The table below lists the change in volume per atom, distance to the site's neighbours, density of states near the Fermi level and substitution energy of 7 point defects in crystals that contain phosphorus, all calculated with PBE in VASP 6.6.1.

\begin{tabular}{lrrrrrr}
\hline
crystal & crystal structure & defect & change in volume (\%) & mean distance to neighbours (Å) & DOS within 0.4 eV of the Fermi level (states/eV per atom) & substitution energy (eV) \\
\hline
MoP & WC type & Te-doped, −0.8\% biaxial strain in the (0001) plane, cell of 36 atoms & 1.1 & 2.60 & 0.39 & 3.3 \\
InPt5P & P4/mmm & Ag-doped, cell of 28 atoms & -0.5 & 2.88 & 0.33 & 1.5 \\
AlInSbP & P3m1 & Pb-doped, cell of 36 atoms & 0.8 & 2.85 & 0.18 & 1.1 \\
TaP & WC type & Mo-doped, −1.2\% biaxial strain in the (0001) plane, cell of 36 atoms & -0.4 & 2.51 & 0.18 & 0.5 \\
CuSi2P3 & P3m1 & Ge-doped, cell of 24 atoms & 1.4 & 2.38 & 0.32 & -0.2 \\
In2PTe & R-3m & Se-doped, cell of 28 atoms & 1.4 & 2.95 & 0.25 & -0.9 \\
InBP2 & R3m & Zn-doped, cell of 28 atoms & -3.3 & 2.32 & 0.13 & -1.0 \\
\hline
\end{tabular}

Of all the entries, Zn-doped InBP2 has the lowest density of states near the Fermi level (0.13 states/eV per atom), while Te-doped MoP has the highest (0.39 states/eV per atom). Substitution energy and density of states near the Fermi level broadly move in the same direction in this set: a higher substitution energy tends to come with a higher density of states near the Fermi level. Compare Pb-doped AlInSbP with Ge-doped CuSi2P3. Although Pb-doped AlInSbP has the higher substitution energy, 1.1 eV against -0.2 eV, its density of states near the Fermi level of 0.18 states/eV per atom is lower than that of Ge-doped CuSi2P3, 0.32 states/eV per atom.